### Values of minimum direct gaps obtained for crystals of space group Pm that contain sulfur

The following table contains the minimum direct gaps of 17 crystals of space group Pm that contain sulfur. These values were obtained by calculation with HSE06@PBE, run in GPAW. Before these calculations, the structures had been relaxed using PBE+D3(BJ). The mean atomic mass given in the table was not a result of the calculations but followed from the chemical formula.

| crystal | minimum direct gap (eV) | mean atomic mass (u) |
|---|---|---|
| Al8Se5S3 | 1.9 | 44 |
| Ga8Se5S3 | 1.9 | 66 |
| MoSeS | 1.8 | 69 |
| Ga3InSe2S2 | 1.7 | 68 |
| WSeS | 1.7 | 98 |
| Mo4TeSeS6 | 1.6 | 65 |
| Mo4Te3Se2S3 | 1.4 | 85 |
| Sn2Se3S | 1.3 | 84 |
| ZrPtSe2S2 | 1.3 | 85 |
| Ga2In6Se5S3 | 1.2 | 82 |
| In8Se5S3 | 1.2 | 88 |
| In8Te2Se3S3 | 1.1 | 94 |
| GaIn3Se3S | 1.0 | 85 |
| Bi4Te3Se2S | 1.0 | 141 |
| Bi4SeS5 | 0.9 | 108 |
| In8Te3Se3S2 | 0.8 | 100 |
| Bi3SbTe3S3 | 0.5 | 123 |

On the whole, where the mean atomic mass was higher, the minimum direct gap was smaller. One exception was WSeS, whose mean atomic mass of 98 u was higher than the 82 u of Ga2In6Se5S3, while its minimum direct gap, 1.7 eV, was larger than that of Ga2In6Se5S3, 1.2 eV. Averaged over the 3 crystals that contain bismuth, the minimum direct gap was 0.8 eV, and over the remaining ones 1.4 eV. Calculations of this type could not tell whether each of the crystals was possible to make, and a number of them existed only on paper.